The calculations cover 9 crystals of space group P-3m1. They were run with r2SCAN in the unnamed plane-wave code. The table collects the resulting volume per atom and c-axis Drude plasma energy.

```
crystal	volume per atom (Å³)	c-axis Drude plasma energy (eV)
Sc3Sb2S	22.7	2.18
Y3Mg2Zn	25.9	3.47
AlCo2Ge2	13.2	3.49
Hf2CO	12.2	3.56
NbAl2Ru3	14.1	3.60
ZrHf2C2N	12.4	3.96
Ru3Si2	13.8	5.50
PtRh	14.6	6.14
Pd3Si2	15.0	6.79
```

Of all crystals in the table, Pd3Si2 has the highest c-axis Drude plasma energy, at 6.79 eV. The lowest c-axis Drude plasma energy belongs to Sc3Sb2S, at 2.18 eV. In this table, knowing the c-axis Drude plasma energy of a crystal tells us little about its volume per atom. For Y3Mg2Zn and AlCo2Ge2, the c-axis Drude plasma energy nearly matches, at 3.47 eV and 3.49 eV. The volume per atom clearly does not, at 25.9 Å³ and 13.2 Å³.